The following table collects calculated band gaps for 9 crystals of space group P-1. We obtain them with PBEsol in GPAW. A relaxation with PBE precedes these calculations and supplies the structures. Unlike the other columns, the mean atomic mass comes from the formula alone, not from the calculations.

```
crystal    mean atomic mass (u)  band gap (eV)
CoCuAs4                   70.36           0.00
TaNb2VO8                  45.47           0.00
Sc2AlGaN4                 30.33           0.95
MnAlO3                    25.98           1.23
SiGe2SnO8                 35.00           1.40
Pb2B2O5                   57.34           2.58
MgAs2H4O8                 20.41           3.43
CaAs2H4O8                 21.46           3.74
SrAs2H4O8                 24.63           3.74
```

When we move to crystals whose band gap is larger, the mean atomic mass mostly becomes lower. Compare Pb2B2O5 with Sc2AlGaN4: the band gap is 2.58 eV for Pb2B2O5 and 0.95 eV for Sc2AlGaN4, while the mean atomic mass is 57.34 u and 30.33 u. So the crystal with the larger band gap here has the higher mean atomic mass. The mean band gap is 3.64 eV among the 3 crystals that contain hydrogen, compared with 1.03 eV among the others.

As a rule, PBEsol underestimates band gaps relative to measurement.